For 10 crystals of space group P6_3/mmc, formation energy, volume per atom and density were computed at the rVV10 level using the unnamed code and are summarized in the table.

```json
[
  {"crystal": "PtS2", "formation energy (eV/atom)": 0.07, "volume per atom (Å³)": 19.231, "density (g/cm³)": 7.461},
  {"crystal": "TaS2", "formation energy (eV/atom)": -1.15, "volume per atom (Å³)": 20.151, "density (g/cm³)": 6.731},
  {"crystal": "ZrTe2", "formation energy (eV/atom)": -0.73, "volume per atom (Å³)": 31.994, "density (g/cm³)": 5.993},
  {"crystal": "InSe", "formation energy (eV/atom)": -0.48, "volume per atom (Å³)": 30.886, "density (g/cm³)": 5.209},
  {"crystal": "SiSe2", "formation energy (eV/atom)": 0.11, "volume per atom (Å³)": 21.448, "density (g/cm³)": 4.801},
  {"crystal": "BAs", "formation energy (eV/atom)": 0.38, "volume per atom (Å³)": 18.866, "density (g/cm³)": 3.773},
  {"crystal": "B3SbN2", "formation energy (eV/atom)": 1.43, "volume per atom (Å³)": 14.391, "density (g/cm³)": 3.504},
  {"crystal": "B3AsN2", "formation energy (eV/atom)": 0.43, "volume per atom (Å³)": 12.507, "density (g/cm³)": 2.995},
  {"crystal": "B3PN2", "formation energy (eV/atom)": -0.11, "volume per atom (Å³)": 11.652, "density (g/cm³)": 2.171},
  {"crystal": "SiO2", "formation energy (eV/atom)": -2.85, "volume per atom (Å³)": 17.289, "density (g/cm³)": 1.924}
]
```

- Among the listed crystals, volume per atom is largest for ZrTe2 (31.994 Å³) and smallest for B3PN2 (11.652 Å³).
- A higher density is mostly accompanied by a larger volume per atom.
- PtS2 deviates from this trend: its density (7.461 g/cm³) exceeds that of InSe (5.209 g/cm³), yet its volume per atom (19.231 Å³) is smaller than that of InSe (30.886 Å³).
- A further deviation occurs for B3AsN2 and SiO2. With density values of 2.995 g/cm³ and 1.924 g/cm³, B3AsN2 has the higher density, yet its volume per atom (12.507 Å³) is smaller than that of SiO2 (17.289 Å³).
- The relation used is density = 1.6605 × mean atomic mass / volume per atom, with mass in u, volume in Å³ and density in g/cm³.
- The 3 crystals that contain nitrogen have a mean volume per atom of 12.850 Å³, against 22.838 Å³ for the remainder.
- The homologous series B3PN2 11.652 Å³, B3AsN2 12.507 Å³, B3SbN2 14.391 Å³ shows a monotonic increase of volume per atom.